Results for crystals of space group P4/mmm, Young's modulus, density, elastic constant C33 and elastic constant C13

For 13 crystals of space group P4/mmm I computed the Young's modulus, density, elastic constant C33 and elastic constant C13 with MACE-MPA-0 in MACE, and the results are collected in the table below.

```
crystal,Young's modulus (GPa),density (g/cm³),C33 (GPa),C13 (GPa)
NbAl5Rh4,236.5,7.5,263,145.75
InPbO2,78.1,8.6,130,45.93
Ca2ZrTiO6,220.1,4.0,323,89.26
ZnNiRu2,147.6,10.4,220,153.94
CeTiSO2,130.4,5.7,251,77.62
MnAl2Ag,118.1,6.1,115,91.93
VCuSO2,135.4,4.2,138,29.29
Zn4P2S,70.6,4.6,122,39.25
Cs2SnPbCl6,27.5,3.6,48,9.69
BaRu2PbO6,150.0,8.1,232,139.04
ZrHgSeO2,110.6,6.9,93,26.62
La3Ti2AlO9,239.6,6.3,316,138.13
LiAgO,108.6,5.9,319,23.98
```

Looking at the elastic constant C33, the extremes are Ca2ZrTiO6 at 323 GPa and Cs2SnPbCl6 at 48 GPa. There is a general tendency for the Young's modulus to be higher where the elastic constant C33 is higher, with some exceptions. One pair that goes against the trend is LiAgO and ZnNiRu2. The elastic constant C33 is 319 GPa for LiAgO and 220 GPa for ZnNiRu2, while the Young's modulus is 108.6 GPa and 147.6 GPa, so the Young's modulus of LiAgO is lower despite its higher elastic constant C33. For La3Ti2AlO9 and LiAgO the elastic constant C33 is practically the same (316 GPa and 319 GPa), whereas the Young's modulus comes out at 239.6 GPa and 108.6 GPa respectively. The mean elastic constant C33 is 297 GPa over the 3 crystals that contain titanium and 168 GPa over the others.